## Computed Fermi velocities for crystals of three elements

Calculated Fermi velocities for 10 crystals of three elements follow. Method: PBE, program: Elk. Geometry came from a prior PBEsol relaxation. The mean atomic mass column comes from the chemical formula, not from the calculations.

\begin{tabular}{lrr}
\hline
crystal & mean atomic mass (u) & mean Fermi velocity (×10⁵ m/s) \\
\hline
TiAlN2 (P4/mmm) & 25.7 & 6.6 \\
TiMoN2 (P-6m2) & 43.0 & 2.1 \\
TiMoN (P3m1) & 52.6 & 4.9 \\
LiGa2Pd (Heusler) & 63.2 & 10.7 \\
VWC2 (P-6m2) & 64.7 & 4.9 \\
WMoC2 (P3m1) & 76.0 & 3.4 \\
TaAgP2 (R-3m) & 87.7 & 4.0 \\
Cu2AgSn (F-43m) & 88.4 & 12.3 \\
In2CuAg (P-3m1) & 100.3 & 10.4 \\
TaNbGe (P3m1) & 115.5 & 4.4 \\
\hline
\end{tabular}

The highest Fermi velocity in the table belongs to Cu2AgSn (12.3 ×10⁵ m/s), the lowest to TiMoN2 (2.1 ×10⁵ m/s). Sorting by Fermi velocity gives no recognisable pattern in mean atomic mass. The 3 crystals that contain molybdenum have a mean Fermi velocity of 3.5 ×10⁵ m/s. The others average 7.6 ×10⁵ m/s.